We calculate volume per atom and density for 10 crystals of two elements with SVWN5, using the unnamed code, and list them below. The calculations do not produce the mean atomic mass. The formula determines it.

```
crystal	structure	mean atomic mass (u)	volume per atom (Å³)	density (g/cm³)
BN	wurtzite	12.4	5.8	3.6
TiO2	I4_1/amd	26.6	11.0	4.0
KF	rock salt	29.0	17.2	2.8
BAs	zinc blende	42.9	13.2	5.4
SnO2	rutile	50.2	11.8	7.0
HfB2	P6/mmm	66.7	9.5	11.6
CdS	zinc blende	72.2	23.8	5.0
SnTe	rock salt	123.2	30.2	6.8
HgTe	zinc blende	164.1	33.2	8.2
PbTe	rock salt	167.4	32.5	8.6
```

A higher mean atomic mass mostly goes with a larger volume per atom. Compare HfB2 with KF: the mean atomic mass of HfB2 is higher at 66.7 u (against 29.0 u), but its volume per atom of 9.5 Å³ is smaller than the 17.2 Å³ of KF.

Of all entries, HgTe has the largest volume per atom, 33.2 Å³, and BN the smallest, 5.8 Å³. Of the crystals listed, 3 contain tellurium. Their mean volume per atom is 32.0 Å³, that of the others 13.2 Å³.